## Shear moduli of crystals of three elements

The table below gives the shear moduli of 16 crystals of three elements, calculated with r2SCAN in GPAW 26.7.0. The column for mean atomic mass needs no calculation, since the formula determines it.

```json
[
  {"crystal": "CsLiCl2", "structure": "P4/nmm", "shear modulus (GPa)": 8.23, "mean atomic mass (u)": 52.7},
  {"crystal": "KPbCl3", "structure": "cubic perovskite", "shear modulus (GPa)": 9.05, "mean atomic mass (u)": 70.5},
  {"crystal": "NaGaS2", "structure": "I-42d", "shear modulus (GPa)": 12.30, "mean atomic mass (u)": 39.2},
  {"crystal": "KSnSb", "structure": "P6_3mc", "shear modulus (GPa)": 15.19, "mean atomic mass (u)": 93.2},
  {"crystal": "MnPd2Sb", "structure": "Heusler", "shear modulus (GPa)": 16.20, "mean atomic mass (u)": 97.4},
  {"crystal": "GaAgSe2", "structure": "P-4m2", "shear modulus (GPa)": 17.51, "mean atomic mass (u)": 83.9},
  {"crystal": "CsGeCl3", "structure": "cubic perovskite", "shear modulus (GPa)": 17.73, "mean atomic mass (u)": 62.4},
  {"crystal": "Li4IBr3", "structure": "Pm-3m", "shear modulus (GPa)": 18.22, "mean atomic mass (u)": 49.3},
  {"crystal": "AlAuTe2", "structure": "I-42d", "shear modulus (GPa)": 20.82, "mean atomic mass (u)": 119.8},
  {"crystal": "ZnHgS2", "structure": "P6_3mc", "shear modulus (GPa)": 22.65, "mean atomic mass (u)": 82.5},
  {"crystal": "Li4BrCl3", "structure": "Pm-3m", "shear modulus (GPa)": 22.81, "mean atomic mass (u)": 26.8},
  {"crystal": "In3As2P", "structure": "I-4m2", "shear modulus (GPa)": 31.01, "mean atomic mass (u)": 87.5},
  {"crystal": "Sn4Se3S", "structure": "Pm-3m", "shear modulus (GPa)": 31.34, "mean atomic mass (u)": 93.0},
  {"crystal": "Al3InP4", "structure": "P-43m", "shear modulus (GPa)": 46.19, "mean atomic mass (u)": 40.0},
  {"crystal": "TiSiC2", "structure": "P3m1", "shear modulus (GPa)": 89.96, "mean atomic mass (u)": 25.0},
  {"crystal": "Sc3TlC", "structure": "Pm-3m", "shear modulus (GPa)": 90.12, "mean atomic mass (u)": 70.3}
]
```

At 90.12 GPa, the shear modulus of Sc3TlC is the highest in the set. At the other end is CsLiCl2, with 8.23 GPa. No clear trend links the mean atomic mass to the shear modulus in the data shown. The crystals KPbCl3 and Sc3TlC have nearly the same mean atomic mass (70.5 u and 70.3 u), but clearly different values of the shear modulus: 9.05 GPa and 90.12 GPa.